## Comparison of crystals that contain germanium by density, volume per atom and bulk modulus

Listed are 11 crystals that contain germanium together with their density, volume per atom and bulk modulus. The numbers come from calculations with Tersoff, run in LAMMPS.

```
crystal	structure	density (g/cm³)	volume per atom (Å³)	bulk modulus (GPa)
SiGe9	I-4m2	5.1	22.346	77.8
SiGe9	R3m	5.1	22.347	77.8
SiGe3	P-4m2	4.7	21.935	80.9
SiGe	R3	3.9	21.268	86.4
SiGe	Pm	3.9	21.274	86.3
SiGe	Pmm2	3.9	21.279	86.2
Si7Ge3	R3m	3.3	20.769	90.7
Si3Ge	P-4m2	3.2	20.641	91.9
Si11Ge3	R3m	3.0	20.556	92.6
Si7Ge	P-43m	2.7	20.335	94.8
Si9Ge	Imm2	2.7	20.276	95.4
```

There is a general tendency for a higher density to go with a lower bulk modulus. Do not expect it to hold for every pair.